For 14 films with (010) faces, the table reports the mean nearest-neighbour distance, minimum direct gap and electron affinity. These are calculated values: GPAW 26.7.0 was used with PBE throughout.

| crystal | crystal structure | film | mean nearest-neighbour distance (Å) | minimum direct gap (eV) | electron affinity (eV) |
|---|---|---|---|---|---|
| AlGa3Bi2As2(010) | Cm | 4.3 Å | 2.528 | 1.4 | 3.69 |
| CsPbBr3(010) | Pnma | 7.0 Å | 3.030 | 3.1 | 3.13 |
| Ga5InAs6(010) | Cm | 12.4 Å | 2.498 | 0.8 | 4.14 |
| GeSe2(010) | Fdd2 | 10.1 Å | 2.405 | 1.1 | 4.78 |
| Ga2InAs3(010) | Imm2 | 18.7 Å | 2.516 | 0.5 | 4.40 |
| TiO2(010) | Pnma | 5.7 Å | 1.822 | 3.5 | 4.37 |
| LiAg3Br4(010) | C2/m | 8.2 Å | 2.602 | 2.0 | 3.98 |
| KCdCl3(010) | Pnma | 4.1 Å | 2.598 | 4.2 | 3.35 |
| KYC4(010) | C2/m | 9.7 Å | 1.749 | 2.5 | 3.04 |
| Ga2In3As5(010) | Cm | 8.5 Å | 2.554 | 0.9 | 4.03 |
| NaBiS2(010) | Fdd2 | 8.8 Å | 2.673 | 1.2 | 3.77 |
| Ag2GeS3(010) | Cmc2_1 | 10.6 Å | 2.314 | 0.9 | 4.69 |
| GaCuAsCl(010) | Cc | 3.9 Å | 2.277 | 2.2 | 3.45 |
| Ag2O3(010) | Fdd2 | 9.7 Å | 1.987 | 0.3 | 6.40 |

KCdCl3(010) has the largest minimum direct gap in this set, 4.2 eV, while Ag2O3(010) has the smallest, 0.3 eV. As a general tendency, the electron affinity is smaller where the minimum direct gap is larger.

Compare TiO2(010) with AlGa3Bi2As2(010). Although TiO2(010) has the larger minimum direct gap (3.5 eV, against 1.4 eV for AlGa3Bi2As2(010)), its electron affinity of 4.37 eV is larger than the 3.69 eV of AlGa3Bi2As2(010). The 3 crystals that contain indium have a mean minimum direct gap of 0.7 eV, and the others one of 2.0 eV.